Data brief: electron affinity, ionisation energy and minimum direct gap of sheets that contain sulfur

This brief covers 15 sheets that contain sulfur. For each, it gives electron affinity, ionisation energy and minimum direct gap. The values come from PBE calculations run in GPAW. Structure relaxation used a different method: PBE+D3(BJ).

| crystal | form | electron affinity (eV) | ionisation energy (eV) | minimum direct gap (eV) |
|---|---|---|---|---|
| GaS | 3 layers | 3.95 | 5.804 | 2.0 |
| ZrHf3Se4S4 | single layer | 5.13 | 5.720 | 0.6 |
| Cu2WS4 | 3 layers | 4.22 | 5.696 | 1.9 |
| Ga2SeS | 4 layers | 4.12 | 5.596 | 1.5 |
| Hf3TiSe7S | 2 layers | 5.23 | 5.535 | 0.3 |
| Hf3Se2S4 | 2 layers | 5.21 | 5.882 | 0.8 |
| ZrS2 | turned 180°, S over S | 5.53 | 6.362 | 1.5 |
| Ga3InSe2S2 | 2 layers | 3.95 | 5.526 | 1.6 |
| TiSeS | single layer | 5.69 | 6.159 | 0.9 |
| ZrSeS | parallel, Se over Se | 5.30 | 5.710 | 1.1 |
| PtS2 | parallel, S over Pt | 4.71 | 5.869 | 1.4 |
| ZrHfSe2S2 | 2 layers | 5.17 | 5.712 | 0.6 |
| HfTiS4 | 2 layers | 5.70 | 6.011 | 0.3 |
| Sb2S3 | single layer | 4.60 | 5.955 | 1.4 |
| WMoS4 | 2 layers | 4.18 | 5.367 | 1.6 |

The minimum direct gap and the electron affinity tend to move in opposite directions. Crystals with a larger minimum direct gap mostly have a smaller electron affinity. ZrS2 and ZrHf3Se4S4 form an exception. ZrS2 has a larger minimum direct gap (1.5 eV against 0.6 eV). Its electron affinity is larger all the same (5.53 eV against 5.13 eV). Mean electron affinity: 4.01 eV for the 3 crystals that contain gallium, 5.06 eV for all others.